This table gives calculated values of the basal-plane thermal expansion coefficient at 300 K and entropy at 298 K for 9 crystals of space group I4/mmm, with every calculation done in UPET at the PET-OMAD-S level.

```
crystal	basal-plane thermal expansion coefficient at 300 K (×10⁻⁶/K)	entropy at 298 K (J/(K·mol of atoms))
SrCu2Se2	23.4	43
YAg2	13.7	42
Ca2Bi	22.4	42
Ca2Sb	21.8	39
ScAg2	12.1	38
Ca2As	29.7	37
NbGa3	15.0	34
Al3Ag	31.0	34
Sc2InN3	9.4	19
```

There is no clear link between the basal-plane thermal expansion coefficient at 300 K and the entropy at 298 K in the data collected here. Moving down the group in Ca2As 37 J/(K·mol of atoms), Ca2Sb 39 J/(K·mol of atoms), Ca2Bi 42 J/(K·mol of atoms), where only one element is varied, the entropy at 298 K becomes larger with each step. Of all the crystals in the table, SrCu2Se2 has the highest entropy at 298 K at 43 J/(K·mol of atoms), while Sc2InN3 has the lowest entropy at 298 K at 19 J/(K·mol of atoms).